## Density and mean nearest-neighbour distance of crystals of three elements

The density and mean nearest-neighbour distance of 12 crystals of three elements follow. They were calculated with UPET, using PET-OMAD-S. The mean atomic mass is not a calculated result. It follows from the formula.

| crystal | structure | mean atomic mass (u) | density (g/cm³) | mean nearest-neighbour distance (Å) |
|---|---|---|---|---|
| Lu2Zn3In3 | Pmm2 | 111.3 | 9.129 | 2.89 |
| Zr10CrSb5 | I422 | 98.3 | 7.772 | 2.83 |
| Cd2HgTe3 | Imm2 | 134.7 | 6.506 | 2.81 |
| Rb2NbCl6 | Fm-3m | 52.9 | 3.210 | 2.65 |
| Cu3Au3Sn2 | Amm2 | 127.4 | 12.772 | 2.65 |
| Zn2CuAu | Heusler | 97.8 | 11.678 | 2.62 |
| TiVSi4 | Amm2 | 35.2 | 4.382 | 2.46 |
| Hf2PC | R-3m | 100.0 | 11.287 | 2.39 |
| Mg4SeO3 | Pm-3m | 28.0 | 3.698 | 2.33 |
| KOs2O6 | Fd-3m | 57.3 | 6.662 | 2.04 |
| TiSnO4 | I-4m2 | 38.4 | 5.039 | 1.98 |
| HfSi3O8 | Immm | 32.6 | 5.981 | 1.81 |

Lu2Zn3In3 has the largest mean nearest-neighbour distance in the table, 2.89 Å. HfSi3O8 has the smallest mean nearest-neighbour distance, 1.81 Å. The mean nearest-neighbour distance and the mean atomic mass tend to rise together. A larger mean nearest-neighbour distance usually comes with a higher mean atomic mass. Not every pair fits. For Rb2NbCl6 the mean nearest-neighbour distance is 2.65 Å and the mean atomic mass is 52.9 u. For Hf2PC they are 2.39 Å and 100.0 u. The mean atomic mass of Rb2NbCl6 is lower, although its mean nearest-neighbour distance is larger. TiVSi4 is also an exception. Its mean nearest-neighbour distance is larger than that of KOs2O6, 2.46 Å against 2.04 Å. Yet its mean atomic mass is lower: 35.2 u against 57.3 u. Rb2NbCl6 and Zn2CuAu have nearly the same mean nearest-neighbour distance: 2.65 Å and 2.62 Å. Their mean atomic mass differs clearly: 52.9 u and 97.8 u.